The table lists 15 crystals of space group P1 with their shear modulus and formation energy. We calculated these values with SevenNet-0, using SevenNet.

| crystal | shear modulus (GPa) | formation energy (eV/atom) |
|---|---|---|
| Mg3Si2Ge2SnN8 | 65 | -0.6613 |
| Al5In3O12 | 87 | -2.4009 |
| SrCa3In2Pd4 | 14 | -0.7048 |
| Al3GaTe2Se2S2 | 13 | -0.7800 |
| Mg4SiGeSn2N8 | 69 | -0.6509 |
| ZrSi2GeN4O2 | 43 | -1.3980 |
| Ge3Se4O2 | 12 | -0.6099 |
| CaCuAuSn2 | 9 | -0.4151 |
| Si2GeSn3S12 | 11 | -0.3734 |
| SiGe4SnN8 | 79 | -0.1411 |
| ZnCd2HgS4 | 17 | -0.5376 |
| Li4Mg2Sn2SeS7 | 14 | -1.0381 |
| YScSiGeO7 | 51 | -2.9229 |
| AlGa3In2N6 | 78 | -0.4632 |
| ZrHf2Si3O12 | 25 | -3.0454 |

No systematic dependence of the formation energy on the shear modulus appears in these data. For the 5 crystals that contain oxygen, the formation energy averages -2.0754 eV/atom. For the others, it averages -0.5766 eV/atom. The formation energy reaches its maximum of -0.1411 eV/atom for SiGe4SnN8. Its minimum, -3.0454 eV/atom, belongs to ZrHf2Si3O12.